The table below covers 16 films that contain arsenic. For each one it gives the surface energy and mean nearest-neighbour distance as I computed them with PET-OMAD-S in UPET 0.3.1.

| crystal | crystal structure | film | surface energy (J/m²) | mean nearest-neighbour distance (Å) |
|---|---|---|---|---|
| Ga2In3As3P2(11-20) | R3m | 4.1 Å | 0.53 | 2.45 |
| Al2Ga3Sb4As(010) | Cm | 6.4 Å | 0.57 | 2.57 |
| LaAs(001) | rock salt | 9.3 Å | 0.49 | 3.00 |
| Al3Ga2As2P3(010) | Cm | 3.9 Å | 0.73 | 2.32 |
| Ga2AsN(11-20) | P3m1 | 7.3 Å | 0.14 | 2.03 |
| InPt2As(100) | Pmn2_1 | 3.7 Å | 0.87 | 2.50 |
| LiAsSe2(010) | Cc | 5.4 Å | 0.15 | 2.44 |
| CdSiAs2(110) | I-42d | 4.2 Å | 0.54 | 2.37 |
| AlIn2Sb2As(11-20) | P3m1 | 6.6 Å | 0.51 | 2.65 |
| AlIn4As5(11-20) | R3m | 4.3 Å | 0.49 | 2.54 |
| BiAs(100) | C2/m | 3.6 Å | 0.24 | 2.71 |
| GaTlAsP(11-20) | P3m1 | 6.1 Å | 0.43 | 2.44 |
| AlGa2In3As3P3(010) | Cm | 12.2 Å | 0.53 | 2.44 |
| CuSiAsS(11-20) | R3m | 9.4 Å | 0.59 | 2.21 |
| Ga3As2P(100) | I-4m2 | 6.0 Å | 0.74 | 2.39 |
| Ga3SbAs2(100) | C2 | 18.5 Å | 0.55 | 2.48 |

InPt2As(100) has the highest surface energy in the table at 0.87 J/m², and Ga2AsN(11-20) has the lowest surface energy at 0.14 J/m². The surface energy tells you little about the mean nearest-neighbour distance in this table. I don't see a consistent pattern.